Elastic constant C13, density and elastic constant C12 of crystals of space group P3m1: calculated values

Each row of the table is one of 8 crystals of space group P3m1. The columns give elastic constant C13, density and elastic constant C12, calculated with PBEsol and the program CP2K.

```
crystal    C13 (GPa)  density (g/cm³)  C12 (GPa)
Al2GaN3         78.9              4.2        115
AlAgTe2         40.0              6.1         41
CdGeBiN         39.0              7.2         37
GaIn2AsP2       36.8              4.8         42
AlInSbP         31.0              4.4         38
In3SbAs2        28.5              5.5         34
SiGe            28.4              3.8         48
SrAlSiH         23.7              3.2         42
```

There is a general trend between the elastic constant C12 and the density. It is not strict, but a higher elastic constant C12 mostly means a lower density. An exception to the trend: Al2GaN3 has a higher elastic constant C12 than SrAlSiH (115 GPa against 42 GPa), but a higher density (4.2 g/cm³ against 3.2 g/cm³). Look at the column for the density. Its largest entry, 7.2 g/cm³, is that of CdGeBiN. Its smallest entry, 3.2 g/cm³, is that of SrAlSiH.